**Results for crystals with the bcc structure: lattice parameter a and density**

The table lists the lattice parameter a and density of 13 crystals with the bcc structure, calculated with r2SCAN+rVV10 in VASP.

<table>
<tr><th>crystal</th><th>a (Å)</th><th>density (g/cm³)</th></tr>
<tr><td>Os</td><td>3.07</td><td>21.83</td></tr>
<tr><td>Ir</td><td>3.09</td><td>21.66</td></tr>
<tr><td>Pt</td><td>3.13</td><td>21.05</td></tr>
<tr><td>W</td><td>3.17</td><td>19.20</td></tr>
<tr><td>Ta</td><td>3.30</td><td>16.69</td></tr>
<tr><td>Hf</td><td>3.53</td><td>13.53</td></tr>
<tr><td>Rh</td><td>3.04</td><td>12.18</td></tr>
<tr><td>Ru</td><td>3.03</td><td>12.07</td></tr>
<tr><td>Mo</td><td>3.15</td><td>10.21</td></tr>
<tr><td>Nb</td><td>3.29</td><td>8.63</td></tr>
<tr><td>Cr</td><td>2.83</td><td>7.63</td></tr>
<tr><td>Zr</td><td>3.57</td><td>6.66</td></tr>
<tr><td>Ti</td><td>3.25</td><td>4.64</td></tr>
</table>

Of the crystals in the table, Zr has the largest lattice parameter a, 3.57 Å, and Cr the smallest lattice parameter a, 2.83 Å. Between lattice parameter a and density, the values in the table reveal no clear connection. Similar lattice parameters a, 3.17 Å and 3.15 Å, go with clearly different densities in W and Mo: 19.20 g/cm³ and 10.21 g/cm³.